# Overview of Young's modulus and elastic constant C11 in crystals of space group P-4m2

The values of Young's modulus and elastic constant C11 shown here for 11 crystals of space group P-4m2 come from SevenNet-0 calculations carried out in SevenNet.

<table>
<tr><th>crystal</th><th>Young's modulus (GPa)</th><th>C11 (GPa)</th></tr>
<tr><td>In2SbP</td><td>34.7</td><td>58.8</td></tr>
<tr><td>SiGeSnPb</td><td>37.0</td><td>68.0</td></tr>
<tr><td>GaIn2Cu3Se6</td><td>44.0</td><td>80.6</td></tr>
<tr><td>Ga2SbP</td><td>52.3</td><td>80.5</td></tr>
<tr><td>Al2Ga4Sb3P3</td><td>55.7</td><td>86.6</td></tr>
<tr><td>In2AsP</td><td>57.8</td><td>85.0</td></tr>
<tr><td>Ga2AsP</td><td>77.8</td><td>108.1</td></tr>
<tr><td>TaCo3Ru3Mo</td><td>93.9</td><td>250.5</td></tr>
<tr><td>Fe2Co3Cu3</td><td>124.3</td><td>211.5</td></tr>
<tr><td>TaSiC2</td><td>136.5</td><td>266.2</td></tr>
<tr><td>Fe3Co2Ni7</td><td>136.9</td><td>207.4</td></tr>
</table>

The Young's modulus ranges from 34.7 GPa for In2SbP up to 136.9 GPa for Fe3Co2Ni7. On the whole, crystals with a higher Young's modulus also have a higher elastic constant C11, though the trend is not strict. Comparing Fe3Co2Ni7 and TaCo3Ru3Mo shows an exception. The Young's modulus is higher for Fe3Co2Ni7 (136.9 GPa) than for TaCo3Ru3Mo (93.9 GPa). The elastic constant C11, however, is lower for Fe3Co2Ni7 (207.4 GPa) than for TaCo3Ru3Mo (250.5 GPa). The mean Young's modulus is 118.4 GPa for the 3 crystals that contain cobalt and 62.0 GPa for all the others.